## Elastic constant C12, Debye temperature and elastic constant C44 computed for crystals that contain magnesium

Here are 9 crystals that contain magnesium. For each I give the elastic constant C12, Debye temperature and elastic constant C44 as I calculated them at the SevenNet-l3i5 level with SevenNet 0.13.0.

```json
[
  {"crystal": "MgNi2Sn", "structure": "Heusler", "C12 (GPa)": 112.11, "elastic Debye temperature (K)": 238, "C44 (GPa)": 49.8},
  {"crystal": "Mg3SiO5", "structure": "P4/nmm", "C12 (GPa)": 59.88, "elastic Debye temperature (K)": 727, "C44 (GPa)": 93.6},
  {"crystal": "MgAl2Se4", "structure": "spinel", "C12 (GPa)": 57.18, "elastic Debye temperature (K)": 289, "C44 (GPa)": 40.9},
  {"crystal": "MgZn13", "structure": "Fm-3c", "C12 (GPa)": 55.28, "elastic Debye temperature (K)": 182, "C44 (GPa)": 8.7},
  {"crystal": "Mg4AsCl5", "structure": "P-62m", "C12 (GPa)": 39.14, "elastic Debye temperature (K)": 264, "C44 (GPa)": 17.3},
  {"crystal": "MgZnSe2", "structure": "P3m1", "C12 (GPa)": 38.32, "elastic Debye temperature (K)": 234, "C44 (GPa)": 14.6},
  {"crystal": "Mg11Co2", "structure": "I-43m", "C12 (GPa)": 30.63, "elastic Debye temperature (K)": 312, "C44 (GPa)": 12.4},
  {"crystal": "LiMgF3", "structure": "cubic perovskite", "C12 (GPa)": 29.38, "elastic Debye temperature (K)": 574, "C44 (GPa)": 30.6},
  {"crystal": "MgCdPb2Sb4", "structure": "I-4", "C12 (GPa)": 25.36, "elastic Debye temperature (K)": 109, "C44 (GPa)": 9.6}
]
```

There is a loose tendency for crystals with a higher Debye temperature to have a higher elastic constant C44 too. Mg11Co2 and MgNi2Sn don't fit the trend. Although Mg11Co2 has the higher Debye temperature (312 K versus 238 K), its elastic constant C44 is lower: 12.4 GPa against 49.8 GPa. The spread in elastic constant C44 is set by Mg3SiO5, at 93.6 GPa, and MgZn13, at 8.7 GPa. Although MgNi2Sn and MgZnSe2 are about level in Debye temperature, at 238 K and 234 K, they are well apart in elastic constant C44, at 49.8 GPa and 14.6 GPa.